Density of states near the Fermi level, work function and net spin moment per atom of films that contain iron

For 14 films that contain iron we have calculated the density of states near the Fermi level, work function and net spin moment per atom with AM05, using SIESTA, and the results are collected in the following table. The starting point for these calculations was a set of structures already relaxed with PBEsol.

```
crystal         crystal structure                    film  DOS within 0.2 eV of the Fermi level (states/eV per atom)  work function (eV)  net moment per atom (μB)
FeCo(111)                       –  8 Å, Fe at the surface                                                      1.281               4.945                       2.0
FeNi(110)                  P4/mmm                   3.5 Å                                                      0.995               4.253                       1.8
Fe5Ni(010)                   Cmmm                   7.8 Å                                                      1.073               4.585                       2.2
KFe2As2(101)               I4/mmm                   7.1 Å                                                      0.834               3.633                       0.6
LaFeGe3(100)                 I4mm                   8.6 Å                                                      0.690               3.661                       0.2
VAlFeCo(110)                F-43m                   6.0 Å                                                      0.850               4.506                       0.1
MnFeTe2(10-10)              P-3m1                  10.6 Å                                                      0.839               4.454                       1.3
Fe2Co(010)                   Fmmm                   6.0 Å                                                      0.889               4.633                       2.3
Fe4Ni(100)                   C2/m                   5.7 Å                                                      1.093               3.799                       2.3
FeP(100)                     Pnma                  10.2 Å                                                      0.783               4.763                       0.4
Fe3CoNiPd(010)               Amm2                   7.3 Å                                                      1.046               4.268                       1.8
FePt(110)                  P4/mmm                   9.5 Å                                                      0.887               4.724                       1.7
Fe3Ni2(100)                  C2/m                  17.0 Å                                                      1.110               4.193                       1.8
FeCo3(001)                   C2/c                   8.1 Å                                                      1.109               4.892                       1.8
```

We can see a general tendency here: where the net spin moment per atom is larger, the density of states near the Fermi level is mostly higher as well. Fe2Co(010) is one case that doesn't fit. Its net spin moment per atom of 2.3 μB is larger than the 1.8 μB of Fe3Ni2(100). Its density of states near the Fermi level of 0.889 states/eV per atom is lower than the 1.110 states/eV per atom of Fe3Ni2(100).

The crystals Fe4Ni(100) and FeCo(111) also go against the tendency. With 2.3 μB against 2.0 μB, Fe4Ni(100) has the larger net spin moment per atom of the two, but its density of states near the Fermi level (1.093 states/eV per atom) is lower than the 1.281 states/eV per atom of FeCo(111). For the 5 crystals that contain nickel, the mean density of states near the Fermi level is 1.063 states/eV per atom, and for all the others it is 0.907 states/eV per atom. The density of states near the Fermi level is highest for FeCo(111), where it reaches 1.281 states/eV per atom, and lowest for LaFeGe3(100), where it comes to 0.690 states/eV per atom.